I ran LDA calculations in SIESTA for 8 point defects in crystals that contain tin, and the table gives their change in volume per atom and distance to the site's neighbours.

```
crystal  crystal structure                                             defect  change in volume (%)  mean distance to neighbours (Å)
SiGe2Sn                R3m                                             25% Bi                   2.3                           2.7240
Si6SnC               P-42m                                           4.17% In                   1.5                           2.5551
Si3Sn                P-4m2                                             25% Bi                   1.2                           2.6677
Ag2AuSn               P3m1                                           5.56% Cd                   0.6                           2.9946
SnO2              P4_2/mnm                         Zr-doped, cell of 24 atoms                   0.5                           2.0786
NbSnS2            P6_3/mmc                                            6.25% O                  -0.9                           2.0786
SnO                 P4/nmm  6.25% Ga, +2.4% biaxial strain in the (001) plane                  -0.9                           2.0728
SiSn                  R-3m                                           7.14% Al                  -1.7                           2.5414
```

Where the distance to the site's neighbours is larger, the change in volume per atom is mostly larger too. The tendency does not hold for Ag2AuSn with 5.56% Cd and Si6SnC with 4.17% In. With 2.9946 Å against 2.5551 Å, Ag2AuSn with 5.56% Cd has the larger distance to the site's neighbours, but its change in volume per atom, 0.6 %, is smaller than that of Si6SnC with 4.17% In, 1.5 %. Averaged over the 4 crystals that contain silicon, the distance to the site's neighbours is 2.6220 Å. For the rest it is 2.3061 Å.